## Table of maximum shift of a host atom, defect formation energy and outward shift of the neighbours for point defects in crystals that contain arsenic

For 13 point defects in crystals that contain arsenic, this entry gives maximum shift of a host atom, defect formation energy and outward shift of the neighbours as obtained from LDA calculations in the unnamed plane-wave code.

```
crystal      crystal structure                                                defect  max. shift of a host atom (Å)  defect formation energy (eV)  mean outward shift of neighbours (Å)
Ga2In3As2P3               Imm2            Ga vacancy (next to 4 P), cell of 29 atoms                          0.205                           4.2                                  -0.1
Ga2AsP                     R3m            As vacancy (site 1 of 2), cell of 31 atoms                          0.213                           3.0                                  -0.2
GaAlAs2                     Cm     As-on-Ga antisite (site 3 of 3), cell of 24 atoms                          0.153                           2.0                                   0.1
MgBe2As2                 P-3m1                   Be-on-Mg antisite, cell of 45 atoms                          0.113                           1.9                                   0.0
AlGaBiAs                   R3m                          Ga vacancy, cell of 27 atoms                          0.720                           1.7                                  -0.2
Al3GaIn2As6               C2/m            Al vacancy (site 2 of 2), cell of 35 atoms                          0.658                           1.4                                  -0.1
CuGeAs            half-Heusler                   As-on-Cu antisite, cell of 24 atoms                          0.139                           1.4                                   0.1
GaInSbAs                   R3m                   Sb-on-Ga antisite, cell of 52 atoms                          0.326                           1.1                                   0.2
NaFeAs                  P4/nmm                          Na vacancy, cell of 23 atoms                          0.098                           1.0                                   0.0
MgZn2As2P4               P-42m                          Zn vacancy, cell of 35 atoms                          1.617                           0.9                                   0.4
AlGaInAs3                   Cm     In-on-Al antisite (site 2 of 2), cell of 36 atoms                          0.140                           0.6                                   0.1
Ga2BiAs                    R3m  Ga vacancy (next to 1 As and 3 Bi), cell of 27 atoms                          0.464                           0.6                                  -0.4
Al3Ga3Sb5As                 Cm     As-on-Sb antisite (site 3 of 5), cell of 24 atoms                          0.150                          -0.5                                  -0.1
```

In this set the defect formation energy is highest for the Ga vacancy in Ga2In3As2P3 (4.2 eV) and lowest for the As-on-Sb antisite in Al3Ga3Sb5As (-0.5 eV). In this set, the outward shift of the neighbours does not follow the defect formation energy in any recognizable way. Among the 3 crystals that contain phosphorus, the defect formation energy averages 2.7 eV. The remaining crystals average 1.1 eV. The defects are neutral, and their energies are for atoms exchanged with the pure elements.